Calculated mean nearest-neighbour distance and Poisson's ratio for crystals that contain indium

Mean nearest-neighbour distance and Poisson's ratio of 13 crystals that contain indium, from SevenNet-0 calculations in SevenNet.

| crystal | structure | mean nearest-neighbour distance (Å) | Poisson's ratio |
|---|---|---|---|
| In2CdAg5 | I4/mmm | 3.00 | 0.433 |
| ScGa2InS6 | R3 | 2.46 | 0.371 |
| NbInO4 | P2/c | 1.98 | 0.349 |
| TaInO4 | P2/c | 1.98 | 0.336 |
| YAlInN3 | P3m1 | 2.26 | 0.330 |
| InSbOF5 | C2/m | 2.00 | 0.321 |
| Mn5In6Co | Immm | 2.69 | 0.310 |
| AlGaIn3P5 | R3m | 2.46 | 0.308 |
| LiTi2InO6 | R3 | 1.93 | 0.300 |
| Sc2Al3GaIn2O12 | R3 | 1.95 | 0.297 |
| YSc2In2N5 | Cm | 2.29 | 0.285 |
| InP | wurtzite | 2.57 | 0.276 |
| NaInO | P4/mmm | 2.33 | 0.250 |

Mean nearest-neighbour distance and Poisson's ratio show no clear relation in this table.